# Poisson's ratio, longitudinal speed of sound and shear modulus of crystals of three elements

The Poisson's ratio, longitudinal speed of sound and shear modulus listed here for 14 crystals of three elements are calculated values. We obtained them with MACE-MPA-0 in MACE 0.3.16. No calculation went into the mean atomic mass. It is derived from the formula of each crystal.

| crystal | structure | Poisson's ratio | longitudinal speed of sound (km/s) | mean atomic mass (u) | shear modulus (GPa) |
|---|---|---|---|---|---|
| NbAl6W | Cmmm | 0.24 | 6.907 | 55 | 100.3 |
| TiSiO4 | P-42_1m | 0.25 | 10.363 | 23 | 151.8 |
| Co2RuMo | P4/mmm | 0.28 | 6.391 | 79 | 131.4 |
| GaFe2P | P2_1 | 0.28 | 5.645 | 53 | 74.4 |
| NiRuSi2 | Pmn2_1 | 0.28 | 6.843 | 54 | 98.2 |
| FeCoNi2 | P4/mmm | 0.29 | 6.192 | 58 | 98.0 |
| GaIn2Sb3 | Imm2 | 0.30 | 3.610 | 111 | 20.3 |
| Sc3InO6 | R-3 | 0.30 | 7.543 | 35 | 75.7 |
| Zn2SeS | P-4m2 | 0.30 | 4.682 | 60 | 28.8 |
| CoNiCu2 | Pmm2 | 0.31 | 5.339 | 61 | 70.2 |
| Al7Sb3P4 | R3m | 0.31 | 5.873 | 48 | 31.2 |
| ZnCoTe2 | R-3m | 0.32 | 3.548 | 95 | 24.6 |
| NiCu4Ag | Cm | 0.35 | 4.579 | 70 | 45.0 |
| AlInAu6 | P4/mmm | 0.47 | 2.833 | 165 | 6.5 |

The highest Poisson's ratio here is that of AlInAu6, 0.47, and the lowest is that of NbAl6W, 0.24. Across the table, a higher shear modulus tends to go with a lower Poisson's ratio. Compare NiCu4Ag with GaIn2Sb3. Although NiCu4Ag has the higher shear modulus (45.0 GPa, against 20.3 GPa), its Poisson's ratio of 0.35 is higher than the 0.30 of GaIn2Sb3.